For 9 films with (110) faces, the surface energy, work function and density of states near the Fermi level were calculated with PBE using Quantum ESPRESSO, and the results are collected in the table below.

```
crystal          crystal structure    film  surface energy (J/m²)  work function (eV)  DOS within 0.2 eV of the Fermi level (states/eV per atom)
In(110)                        bcc  16.2 Å                   0.33                 3.9                                                       0.56
Ag(110)                        fcc  13.2 Å                   0.85                 4.1                                                       0.28
Zr2HfTi2N5(110)             I4/mmm   6.7 Å                   1.27                 2.5                                                       0.40
Ta2VC3(110)                 I4/mmm   8.8 Å                   1.46                 3.7                                                       0.48
Ti2Pd(110)                  I4/mmm   4.4 Å                   1.85                 4.2                                                       1.80
TiTaSi4(110)                  F222   8.3 Å                   2.41                 4.2                                                       0.55
WMoSi4(110)                   Cmme   3.9 Å                   2.44                 4.8                                                       0.64
Co(110)                        fcc  10.0 Å                   2.47                 4.4                                                       1.13
Ru(110)                        fcc   9.4 Å                   2.83                 4.3                                                       1.41
```

Taken as a whole, the table suggests that a higher density of states near the Fermi level usually accompanies a larger work function. One departure from the trend involves WMoSi4(110) and Ti2Pd(110). The work function is 4.8 eV for WMoSi4(110) and 4.2 eV for Ti2Pd(110), whereas the density of states near the Fermi level is 0.64 states/eV per atom and 1.80 states/eV per atom respectively, so the density of states near the Fermi level of WMoSi4(110) is lower despite its larger work function. Of the crystals listed, Ti2Pd(110) has the highest density of states near the Fermi level, at 1.80 states/eV per atom, and Ag(110) the lowest density of states near the Fermi level, at 0.28 states/eV per atom.